Calculated surface energy and work function of films that contain germanium

For 9 films that contain germanium, the surface energy and work function were calculated with PBEsol using the unnamed plane-wave code. The results are given in the table.

| crystal | crystal structure | film | surface energy (J/m²) | work function (eV) |
|---|---|---|---|---|
| ThGe2(001) | Cmcm | 9.9 Å | 1.175 | 3.571 |
| Zr6GeBi2(10-10) | P-62m | 13.2 Å | 1.416 | 3.797 |
| HfPtGe2(010) | Pmn2_1 | 11.5 Å | 1.434 | 3.893 |
| LaCuAuGe2(100) | I-4m2 | 6.4 Å | 1.317 | 3.988 |
| YMn2GeC(100) | Cmcm | 5.6 Å | 2.203 | 4.011 |
| ThCu2Ge2(100) | I4/mmm | 6.2 Å | 1.657 | 4.263 |
| Pd2SiGe(010) | Pmc2_1 | 12.3 Å | 1.765 | 4.374 |
| Si2GeC(11-20) | R3m | 8.5 Å | 0.551 | 4.545 |
| GeSnSb2Te5(010) | Cm | 9.2 Å | 0.277 | 4.622 |

In this set of crystals, the work function does not follow the surface energy in any clear way. YMn2GeC(100) has the highest surface energy of all entries, 2.203 J/m², while GeSnSb2Te5(010) has the lowest surface energy, 0.277 J/m².